The workflow computed lattice parameter a and minimum optical phonon frequency for 11 crystals with the half-Heusler structure that contain bismuth. It used PBE as the method and VASP as the program. The results are collected in the following table.

| crystal | a (Å) | min. optical phonon at Γ (cm⁻¹) |
|---|---|---|
| LaPtBi | 6.968 | 81 |
| DyPtBi | 6.779 | 102 |
| YPtBi | 6.745 | 108 |
| LuPtBi | 6.667 | 113 |
| YRuBi | 6.667 | 107 |
| LiMgBi | 6.557 | 117 |
| YNiBi | 6.493 | 143 |
| LuNiBi | 6.420 | 124 |
| MgNiBi | 6.275 | 147 |
| ScNiBi | 6.262 | 171 |
| ZrCoBi | 6.223 | 170 |

- The minimum optical phonon frequency ranges from 81 cm⁻¹ for LaPtBi to 171 cm⁻¹ for ScNiBi.
- As a rule, the lattice parameter a is smaller in crystals whose minimum optical phonon frequency is higher.
- The tendency does not hold for every pair. For YPtBi, the minimum optical phonon frequency is higher than for YRuBi (108 cm⁻¹ and 107 cm⁻¹), but the lattice parameter a is larger (6.745 Å and 6.667 Å).
- Of the crystals in the table, 4 contain platinum. Their mean minimum optical phonon frequency is 101 cm⁻¹. For the rest the mean is 140 cm⁻¹.